Calculated values of the change in volume per atom and distance to the site's neighbours are reported for 13 manganese-doped crystals. All calculations were performed with UPET 0.3.1 at the PET-OMat-S level.

| crystal | crystal structure | defect | change in volume (%) | mean distance to neighbours (Å) |
|---|---|---|---|---|
| Co3NiSi8 | Pm-3m | Mn-doped, cell of 24 atoms | 0.983 | 2.3314 |
| ZrTi2N3 | P-3m1 | Mn-doped, cell of 24 atoms | 0.843 | 2.2237 |
| ZnCdO2 | P3m1 | Mn-doped, cell of 36 atoms | 0.689 | 2.1143 |
| CuRh2Si | Heusler | Mn-doped, cell of 32 atoms | 0.520 | 2.5532 |
| FeGe2 | I4/mcm | Mn-doped, cell of 24 atoms | 0.163 | 2.5438 |
| SiGe7 | Cmm2 | Mn-doped, −1% biaxial strain in the (110) plane, cell of 32 atoms | 0.107 | 2.3914 |
| SiGe2Sn | P3m1 | Mn-doped, cell of 32 atoms | -0.044 | 2.4526 |
| CoRh | Amm2 | Mn-doped, −1.2% biaxial strain in the (10-10) plane, cell of 32 atoms | -0.211 | 2.5920 |
| TaWMo2N4 | P-6m2 | Mn-doped, cell of 32 atoms | -0.308 | 2.2438 |
| Ba2LaRuO6 | P-1 | Mn-doped, cell of 40 atoms | -0.973 | 1.9649 |
| Li4HgP2 | R-3m | Mn-doped, cell of 28 atoms | -1.311 | 2.6300 |
| YSc5N6 | C2/m | Mn-doped, cell of 36 atoms | -1.625 | 2.1744 |
| CaF2 | fluorite | Mn-doped, cell of 24 atoms | -1.823 | 2.3228 |

- With 2.6300 Å, the distance to the site's neighbours of Mn-doped Li4HgP2 is the largest in the set. The smallest distance to the site's neighbours, 1.9649 Å, is calculated for Mn-doped Ba2LaRuO6.
- The change in volume per atom and the distance to the site's neighbours of the listed crystals do not appear to be correlated in any clear way.
- The mean distance to the site's neighbours is 2.2140 Å for the 3 members that contain nitrogen and 2.3896 Å for the remainder of the set.